## Table of lattice parameter a and density of states near the Fermi level for crystals of space group R-3m that contain tellurium

For 9 crystals of space group R-3m that contain tellurium, the lattice parameter a and density of states near the Fermi level were calculated with rev-vdW-DF2, using VASP 6.6.1, and are given in the following table. No calculation enters the mean atomic mass, which is given by the formula of each crystal.

| crystal | a (Å) | mean atomic mass (u) | DOS within 0.2 eV of the Fermi level (states/eV per atom) |
|---|---|---|---|
| ZrTe2 | 3.9311 | 115 | 0.33 |
| AlPbTe | 3.9544 | 121 | 0.55 |
| GaPbTe | 3.9605 | 135 | 0.54 |
| Pt3Te4 | 4.0225 | 157 | 0.33 |
| GaTe | 4.1197 | 99 | 0.03 |
| In2GeTe4 | 4.2834 | 116 | 0.29 |
| In2Te3 | 4.3213 | 122 | 0.29 |
| GeBi2Te4 | 4.3623 | 143 | 0.27 |
| InPbTe | 4.5410 | 150 | 0.22 |

The lattice parameter a ranges from 3.9311 Å for ZrTe2 to 4.5410 Å for InPbTe. A higher density of states near the Fermi level goes, as a rule, with a smaller lattice parameter a. An exception is In2Te3 compared with GaTe. Although In2Te3 has the higher density of states near the Fermi level, 0.29 states/eV per atom against 0.03 states/eV per atom, its lattice parameter a of 4.3213 Å is larger than the 4.1197 Å of GaTe.